Using VASP 6.6.1 with PBEsol, I calculated the shear modulus, elastic constant C33 and maximum zone-centre phonon frequency without LO shift of 14 crystals that contain sulfur, as listed below.

```
crystal    structure  shear modulus (GPa)  C33 (GPa)  max. phonon at Γ, no LO shift (cm⁻¹)
ZnBe3SeS3        R3m                 50.5        188                                614.41
AlAuS2      P6_3/mmc                 31.3        352                                501.71
Ag3SBr            R3                 13.5         69                                270.09
Ni2SeS          R-3m                 44.2        175                                273.19
Hg2SeS        P6_3mc                 14.6         88                                255.00
Sn3SeS2        P-3m1                 33.0         84                                223.64
CaAl2S4          I-4                 18.7         30                                463.58
MgPbSeS          R3m                 32.6        104                                231.51
Pb2TeS          R-3m                 29.1         72                                169.56
MgZn2BeS4        R3m                 30.4        149                                597.06
BPS4             I-4                 28.4         68                                673.24
Nb2SiS      P6_3/mmc                 71.5        256                                400.29
Pb5Se3S2      I4/mmm                 31.1        142                                190.75
Na3AsS3          R3c                 13.6         25                                355.95
```

Across these crystals, knowing the elastic constant C33 told little about the maximum zone-centre phonon frequency without LO shift. With almost equal elastic constant C33, 69 GPa for Ag3SBr and 68 GPa for BPS4, the two still differed clearly in maximum zone-centre phonon frequency without LO shift, 270.09 cm⁻¹ against 673.24 cm⁻¹. I split the table into the 3 crystals that contain lead and the remainder. The mean maximum zone-centre phonon frequency without LO shift was 197.27 cm⁻¹ for the first group and 420.74 cm⁻¹ for the second.